### Calculated volume per atom, elastic constant C33 and elastic constant C12 of crystals of space group P-6 that contain nitrogen

The table below lists 10 crystals of space group P-6 that contain nitrogen with their volume per atom, elastic constant C33 and elastic constant C12, all calculated with SevenNet-l3i5 in SevenNet.

```
crystal	volume per atom (Å³)	C33 (GPa)	C12 (GPa)
Na3Ga2In3N6	15.0	126.8	47.4
Na3Ga2Tl3N6	16.2	132.0	51.5
Ge3Sn3N8	14.9	256.1	91.7
Ta3Al3N8	14.2	244.5	112.0
Nb3Al3N8	14.4	240.6	117.5
Ta2NbN3	11.7	549.7	226.6
ZrNbN2	12.4	514.6	243.8
ZrCrN2	11.0	423.3	247.9
ZrTaN2	12.4	525.4	254.4
NbMoN2	11.4	457.1	332.6
```

The volume per atom and the elastic constant C12 tend to move in opposite directions in this table. The trend breaks for ZrTaN2 and Ta2NbN3. Although ZrTaN2 has the larger volume per atom of the two (12.4 Å³ and 11.7 Å³), its elastic constant C12 is higher, at 254.4 GPa against 226.6 GPa. The mean volume per atom is 11.9 Å³ among the 3 crystals that contain zirconium and 14.0 Å³ among the others.